# Calculated birefringence and band gap for crystals that contain oxygen

The table lists 6 crystals that contain oxygen. For each, it gives the birefringence and band gap. All values were calculated with PBEsol in VASP 6.6.1.

| crystal | structure | birefringence, extraordinary less ordinary index | band gap (eV) |
|---|---|---|---|
| LaNbSiGeO8 | I-4m2 | 0.14 | 2.42 |
| Li2TaPO6 | R3 | 0.04 | 3.67 |
| NaTaO3 | Fd-3m | 0.00 | 2.75 |
| HfGeO4 | F-43m | 0.00 | 4.64 |
| Ba6GeO8 | Fm-3m | 0.00 | 0.87 |
| HfCdO3 | R3c | -0.06 | 2.42 |

HfGeO4 has the largest band gap in the table, at 4.64 eV. Ba6GeO8 has the smallest, at 0.87 eV. There is no clear trend between the band gap and the birefringence. High and low values are mixed.